This table covers 8 films with (110) faces. For each of them it gives the work function, mean nearest-neighbour distance, surface energy and density of states near the Fermi level. The values come from PBEsol calculations run in VASP.

| crystal | crystal structure | film | work function (eV) | mean nearest-neighbour distance (Å) | surface energy (J/m²) | DOS within 0.2 eV of the Fermi level (states/eV per atom) |
|---|---|---|---|---|---|---|
| AlRu(110) | CsCl type | 17.0 Å | 4.809 | 2.57 | 2.6 | 0.872 |
| MnCoNiPd(110) | Pmm2 | 6.3 Å | 4.858 | 2.44 | 2.0 | 0.955 |
| TiAg(110) | P4/nmm | 8.1 Å | 4.052 | 2.77 | 1.8 | 1.156 |
| AuPd(110) | P4/mmm | 6.0 Å | 5.458 | 2.79 | 1.7 | 1.106 |
| AlGaNi2(110) | Heusler | 8.1 Å | 4.814 | 2.43 | 1.6 | 0.491 |
| YAl(110) | CsCl type | 12.6 Å | 3.543 | 3.07 | 1.3 | 0.520 |
| Al4Ni(110) | I4/m | 8.6 Å | 4.400 | 2.45 | 0.8 | 0.438 |
| In4Cu(110) | Ccce | 11.0 Å | 4.122 | 2.66 | 0.6 | 0.387 |

Sorted by density of states near the Fermi level, the table starts with In4Cu(110) at 0.387 states/eV per atom. It ends with TiAg(110) at 1.156 states/eV per atom. The table shows a tendency. A higher surface energy usually comes with a higher density of states near the Fermi level. An exception appears with AlRu(110) and TiAg(110). With 2.6 J/m², AlRu(110) has the higher surface energy, while TiAg(110) has 1.8 J/m². The density of states near the Fermi level of AlRu(110), 0.872 states/eV per atom, is lower than the 1.156 states/eV per atom of TiAg(110). Split the table into the 4 crystals that contain aluminium and the others. The mean density of states near the Fermi level is 0.580 states/eV per atom in the first group. It is 0.901 states/eV per atom in the second.